# Crystals that contain vanadium: maximum atomic spin moments

Using r2SCAN in Quantum ESPRESSO, we calculated the maximum atomic spin moments of 12 crystals that contain vanadium, and the results are listed below. The geometries come from an earlier relaxation with PBE. Mean atomic mass needs no calculation of the crystal. It is fixed by the formula.

| crystal | mean atomic mass (u) | max. spin moment of an atom (μB) |
|---|---|---|
| Ba2ZrVS6 (P-3m1) | 60.92 | 0.001 |
| Zr3VN4 (Cmmm) | 47.58 | 0.122 |
| Ba2TiVS6 (P-3m1) | 56.58 | 0.838 |
| TiVO4 (Cmmm) | 27.13 | 0.889 |
| Sr2ZrVS6 (P-3m1) | 50.98 | 0.993 |
| VSi (zinc blende) | 39.51 | 1.116 |
| V2S5 (Cmmm) | 37.45 | 1.134 |
| BaVS3 (P6_3/mmc) | 56.89 | 1.252 |
| VWO4 (Cmmm) | 49.80 | 1.476 |
| TaVO4 (Cmmm) | 49.31 | 1.537 |
| RbVCl3 (P6_3/mmc) | 48.55 | 2.508 |
| RbVBr3 (P6_3/mmc) | 75.22 | 2.601 |

For maximum atomic spin moment, the extremes are RbVBr3 (2.601 μB), with the largest value, and Ba2ZrVS6 (0.001 μB), with the smallest value. No clear pattern connects mean atomic mass with maximum atomic spin moment across the table. Of the crystals listed, 3 contain zirconium. Their mean maximum atomic spin moment is 0.372 μB, while the others have a mean of 1.483 μB.